The following table gives calculated values of electron affinity, ionisation energy, surface energy and minimum direct gap for 8 films with (11-20) faces. All values were obtained with r2SCAN in VASP.

| crystal | crystal structure | film | electron affinity (eV) | ionisation energy (eV) | surface energy (J/m²) | minimum direct gap (eV) |
|---|---|---|---|---|---|---|
| HgSe(11-20) | wurtzite | 4.4 Å | 4.0 | 5.67 | 0.13 | 1.67 |
| Al2InP3(11-20) | P3m1 | 4.0 Å | 3.6 | 6.12 | 0.71 | 2.63 |
| CdSiSbN(11-20) | P3m1 | 3.9 Å | 3.2 | 5.08 | 0.39 | 1.97 |
| AlGa2As3(11-20) | P3m1 | 8.0 Å | 4.0 | 5.37 | 0.76 | 1.78 |
| K4HgP2(11-20) | R-3m | 8.4 Å | 2.2 | 2.80 | 0.34 | 0.64 |
| Al3GaInP5(11-20) | R3m | 7.8 Å | 4.1 | 5.81 | 0.89 | 1.86 |
| HfSiC2(11-20) | R3m | 8.3 Å | 2.9 | 3.84 | 1.64 | 1.09 |
| SrCuAs(11-20) | P6_3/mmc | 8.4 Å | 2.7 | 3.45 | 0.94 | 0.78 |

The table shows a broad tendency for the ionisation energy to follow the electron affinity: where the electron affinity is larger, the ionisation energy is usually higher too. One departure concerns HgSe(11-20) and Al2InP3(11-20). With an electron affinity of 4.0 eV, HgSe(11-20) exceeds Al2InP3(11-20) (3.6 eV), while its ionisation energy, at 5.67 eV, is lower than that of Al2InP3(11-20), at 6.12 eV.